The following 9 point defects in crystals that contain chlorine were calculated with rev-vdW-DF2 in VASP 6.6.1, and the table reports their substitution energy and gap between filled and empty levels.

```json
[
  {"crystal": "AlClO", "crystal structure": "Pmmn", "defect": "P-doped, cell of 24 atoms", "substitution energy (eV)": 8.99, "gap between filled and empty levels (eV)": 0.117},
  {"crystal": "MgZnCl4", "crystal structure": "P-4m2", "defect": "Au-doped, cell of 24 atoms", "substitution energy (eV)": 5.70, "gap between filled and empty levels (eV)": 0.046},
  {"crystal": "PbHClO", "crystal structure": "Pnma", "defect": "Sb-doped, cell of 32 atoms", "substitution energy (eV)": 1.91, "gap between filled and empty levels (eV)": 0.523},
  {"crystal": "Bi2BrClO2", "crystal structure": "P4mm", "defect": "Pb-doped, cell of 24 atoms", "substitution energy (eV)": 1.29, "gap between filled and empty levels (eV)": 0.000},
  {"crystal": "CdCl2", "crystal structure": "R-3m", "defect": "Ga-doped, cell of 36 atoms", "substitution energy (eV)": 1.17, "gap between filled and empty levels (eV)": 0.218},
  {"crystal": "CrInCl2O2", "crystal structure": "Pmm2", "defect": "Sn-doped, cell of 24 atoms", "substitution energy (eV)": 1.00, "gap between filled and empty levels (eV)": 0.248},
  {"crystal": "CrAlCl2O2", "crystal structure": "Pmm2", "defect": "Mn-doped, cell of 24 atoms", "substitution energy (eV)": 0.77, "gap between filled and empty levels (eV)": 0.024},
  {"crystal": "SnCl2", "crystal structure": "Pnma", "defect": "Al-doped, cell of 24 atoms", "substitution energy (eV)": 0.08, "gap between filled and empty levels (eV)": 0.316},
  {"crystal": "ReNCl4", "crystal structure": "I4", "defect": "W-doped, cell of 24 atoms", "substitution energy (eV)": -0.33, "gap between filled and empty levels (eV)": 0.000}
]
```

Comparing the substitution energy with the gap between filled and empty levels across the table reveals no consistent pattern.